Below you will find 13 films with (010) faces with their density of states near the Fermi level and work function, all of them computed with LDA in CP2K 2026.2. These values were computed on structures that had already been relaxed with r2SCAN.

| crystal | crystal structure | film | DOS within 0.2 eV of the Fermi level (states/eV per atom) | work function (eV) |
|---|---|---|---|---|
| Ti2CN(010) | Cmmm | 17.0 Å | 0.3 | 3.9 |
| Cd5HgO6(010) | C2/m | 15.0 Å | 0.2 | 5.2 |
| ZrNi(010) | Cmcm | 4.9 Å | 1.1 | 3.7 |
| Al2GaInTe3Se(010) | Immm | 11.7 Å | 0.4 | 4.5 |
| TiAl2(010) | Pmmn | 7.5 Å | 0.8 | 4.0 |
| ScTi2N3(010) | Immm | 8.6 Å | 0.3 | 3.0 |
| Ti2Mo2CN(010) | Imm2 | 4.2 Å | 0.8 | 4.2 |
| NiSb2(010) | Pnnm | 9.4 Å | 0.5 | 4.7 |
| Ag3O4(010) | P2_1/c | 4.6 Å | 0.9 | 6.7 |
| Ni3Ag2Sn2(010) | Cm | 10.0 Å | 0.7 | 4.8 |
| Ti2Ni2SiGe(010) | P2_1/m | 7.3 Å | 1.0 | 4.5 |
| YAl3Ni(010) | Pnma | 8.0 Å | 0.6 | 4.2 |
| CrB4(010) | Pnnm | 5.4 Å | 0.4 | 6.1 |

Knowing the density of states near the Fermi level of one of these crystals doesn't tell you much about its work function. The lowest density of states near the Fermi level belongs to Cd5HgO6(010), at 0.2 states/eV per atom. The highest belongs to ZrNi(010), at 1.1 states/eV per atom.